Below are 10 point defects in crystals that contain fluorine. Their distance to the site's neighbours and change in volume per atom were calculated with PET-OMAD-S. The program was UPET.

\begin{tabular}{lrrrr}
\hline
crystal & crystal structure & defect & mean distance to neighbours (Å) & change in volume (\%) \\
\hline
Na2CaOF2 & P4/mmm & Li-doped, cell of 24 atoms & 2.13 & -2.047 \\
Rb2SnF6 & P-3m1 & K-doped, cell of 27 atoms & 3.01 & -1.272 \\
Ag2F & CdI2 type & 11.1\% H & 2.32 & -0.890 \\
RbAgF3 & I4/mcm & 16.7\% O & 1.96 & -0.479 \\
Sr2SbF & P4/mmm & 12.5\% O & 2.40 & -0.063 \\
CdF2 & fluorite & In-doped, cell of 24 atoms & 2.23 & -0.044 \\
AlPbS2F & P4/mmm & 16.7\% O & 1.76 & 0.378 \\
NbSF2 & P4/mmm & Sc-doped, cell of 32 atoms & 2.05 & 0.404 \\
Li2ZnCdF6 & R3 & Na-doped, cell of 40 atoms & 2.15 & 2.920 \\
BaZnAsF & P4/nmm & 25\% Te & 2.80 & 4.516 \\
\hline
\end{tabular}

Sort the crystals by distance to the site's neighbours. The change in volume per atom then follows no clear trend.